## Point defects in crystals that contain tungsten: maximum gap near the Fermi level, distance to the site's neighbours and change in volume per atom

For 9 point defects in crystals that contain tungsten I calculated maximum gap near the Fermi level, distance to the site's neighbours and change in volume per atom with r2SCAN. The runs were done in the unnamed plane-wave code, and the results are in the table.

| crystal | crystal structure | defect | max. gap near the Fermi level (eV) | mean distance to neighbours (Å) | change in volume (%) |
|---|---|---|---|---|---|
| WO3 | P6/mmm | 11.1% Ti | 1.019 | 1.9282 | 0.523 |
| WMoO6 | P4cc | F-doped, cell of 32 atoms | 0.974 | 1.9729 | 0.451 |
| CaWO4 | I4_1/a | Sc-doped, cell of 48 atoms | 3.943 | 2.2720 | -2.732 |
| WPb2O5 | C2/m | V-doped, cell of 32 atoms | 3.143 | 1.7215 | -4.710 |
| BaCaW2O8 | I-4 | Y-doped, cell of 48 atoms | 3.946 | 2.4343 | -1.194 |
| ZnWO4 | P2/c | Cd-doped, cell of 24 atoms | 3.359 | 2.2361 | 3.717 |
| W3MoO12 | P4 | V-doped, cell of 32 atoms | 0.478 | 1.8144 | 1.731 |
| SrWO4 | I4_1/a | P-doped, cell of 24 atoms | 1.588 | 2.2539 | 6.570 |
| BaWO4 | I4_1/a | P-doped, cell of 24 atoms | 1.889 | 2.2687 | 5.024 |

As a rule, maximum gap near the Fermi level and distance to the site's neighbours go up together here: a larger maximum gap near the Fermi level mostly comes with a larger distance to the site's neighbours. The tendency breaks for V-doped WPb2O5 and F-doped WMoO6. Although the maximum gap near the Fermi level of V-doped WPb2O5 (3.143 eV) is larger than that of F-doped WMoO6 (0.974 eV), the distance to the site's neighbours of V-doped WPb2O5 (1.7215 Å) is smaller than that of F-doped WMoO6 (1.9729 Å). The maximum gap near the Fermi level of Y-doped BaCaW2O8 is the largest in the set (3.946 eV), and that of V-doped W3MoO12 is the smallest (0.478 eV).